Films with (010) faces: ionisation energy, mean nearest-neighbour distance, surface energy and minimum direct gap

The following table covers 10 films with (010) faces. Their ionisation energy, mean nearest-neighbour distance, surface energy and minimum direct gap are not measured values but results of PBEsol calculations that I carried out with SIESTA.

| crystal | crystal structure | film | ionisation energy (eV) | mean nearest-neighbour distance (Å) | surface energy (J/m²) | minimum direct gap (eV) |
|---|---|---|---|---|---|---|
| PbF2(010) | Pnma | 7.7 Å | 6.454 | 2.384 | 0.4 | 4.295 |
| Bi2O3(010) | P2_1/c | 8.1 Å | 4.954 | 2.167 | 0.5 | 2.373 |
| KIO3(010) | P2_1/m | 9.6 Å | 6.618 | 2.029 | 0.2 | 2.772 |
| ZrHfO4(010) | Cmmm | 6.9 Å | 7.332 | 1.994 | 0.9 | 3.572 |
| CaCl2(010) | Pnnm | 16.0 Å | 7.596 | 2.694 | 0.3 | 5.283 |
| HfO2(010) | P2_1/c | 5.2 Å | 3.729 | 1.966 | 2.7 | 2.371 |
| Nb2O5(010) | Pmmn | 19.5 Å | 5.594 | 1.874 | 0.8 | 1.635 |
| Ba2CuO3(010) | Immm | 8.2 Å | 2.791 | 2.144 | 0.9 | 0.613 |
| CaF2(010) | Pmc2_1 | 12.5 Å | 7.710 | 2.236 | 0.8 | 5.786 |
| PbSO3(010) | P2_1/m | 10.6 Å | 6.090 | 1.754 | 0.5 | 3.007 |

At 5.786 eV, the minimum direct gap of CaF2(010) is the largest in the set. The smallest minimum direct gap belongs to Ba2CuO3(010), with 0.613 eV. The table shows a general trend of higher ionisation energies in crystals with larger minimum direct gaps. The tendency does not hold for PbF2(010) and KIO3(010). The minimum direct gap is 4.295 eV for PbF2(010) and 2.772 eV for KIO3(010), so it is larger for PbF2(010), whereas the ionisation energy of PbF2(010) (6.454 eV) is lower than that of KIO3(010) (6.618 eV). Crystals that contain oxygen, of which there are 7, average 2.335 eV in minimum direct gap, while the others average 5.121 eV.